The table lists the bulk modulus, transverse speed of sound and shear modulus of 17 crystals that contain tellurium. All values were calculated with bond-order in LAMMPS.

| crystal | structure | bulk modulus (GPa) | transverse speed of sound (km/s) | shear modulus (GPa) |
|---|---|---|---|---|
| CdTe | P3_121 | 35 | 1.42 | 13.33 |
| CdTe | zinc blende | 37 | 1.64 | 15.75 |
| Cd4TeSe3 | P-43m | 42 | 1.67 | 16.28 |
| ZnCd7Te8 | P3m1 | 38 | 1.70 | 16.85 |
| Cd2TeSe | R3m | 44 | 1.74 | 17.63 |
| Cd4Te3Se | P-43m | 40 | 1.74 | 17.70 |
| ZnCd4Te5 | Imm2 | 40 | 1.74 | 17.82 |
| ZnCd3Te4 | P-43m | 40 | 1.76 | 18.13 |
| ZnCd2Te3 | Cm | 41 | 1.78 | 18.55 |
| Cd2TeSe | P-4m2 | 44 | 1.79 | 18.79 |
| Zn4CdTe5 | R3m | 50 | 1.81 | 19.18 |
| ZnCdTe2 | I-42d | 45 | 1.86 | 20.36 |
| ZnCdTe2 | P-4m2 | 45 | 1.86 | 20.36 |
| Zn2CdTe3 | C222_1 | 48 | 1.87 | 20.50 |
| ZnTe | zinc blende | 58 | 1.90 | 20.99 |
| Zn5CdTe6 | P31m | 53 | 1.91 | 21.44 |
| ZnTe | wurtzite | 59 | 1.92 | 21.46 |

The shear modulus tends to follow the transverse speed of sound. It is mostly higher where the transverse speed of sound is higher.